Data for films with (10-11) faces: electron affinity, minimum direct gap and ionisation energy

This table holds calculated electron affinity, minimum direct gap and ionisation energy for 10 films with (10-11) faces. I ran the calculations in GPAW 26.7.0 at the PBE level. I had relaxed the crystal structures with PBEsol before these calculations.

| crystal | crystal structure | film | electron affinity (eV) | minimum direct gap (eV) | ionisation energy (eV) |
|---|---|---|---|---|---|
| BaGe3(10-11) | P6_3/mmc | 3.8 Å | 3.12 | 0.6 | 3.66 |
| Ge(10-11) | P6_3/mmc | 7.7 Å, H-capped | 3.34 | 1.0 | 4.38 |
| TiZnO3(10-11) | R-3 | 8.4 Å | 3.89 | 2.8 | 6.67 |
| SiSn(10-11) | R-3m | 7.1 Å, H-capped | 3.97 | 0.2 | 4.18 |
| AlGaO3(10-11) | R-3 | 8.1 Å | 4.38 | 2.9 | 7.21 |
| TiO2(10-11) | P6_222 | 3.9 Å | 4.68 | 2.6 | 7.28 |
| TeSe2(10-11) | – | 10 Å, Se at the surface | 4.72 | 0.2 | 4.95 |
| TeS2(10-11) | – | 10 Å, S at the surface | 5.04 | 0.6 | 5.38 |
| GaInO3(10-11) | R-3 | 8.6 Å | 5.14 | 1.3 | 6.44 |
| Ga2O3(10-11) | R-3c | 8.3 Å | 5.31 | 2.0 | 7.35 |

Averaged over the 5 crystals that contain oxygen, the minimum direct gap is 2.3 eV. For the rest it is 0.5 eV. In most pairs of crystals, the one with the larger minimum direct gap also has the higher ionisation energy. The tendency does not hold for BaGe3(10-11) and TeSe2(10-11). The minimum direct gap of BaGe3(10-11) is larger (0.6 eV against 0.2 eV), but its ionisation energy (3.66 eV) is lower than that of TeSe2(10-11) (4.95 eV).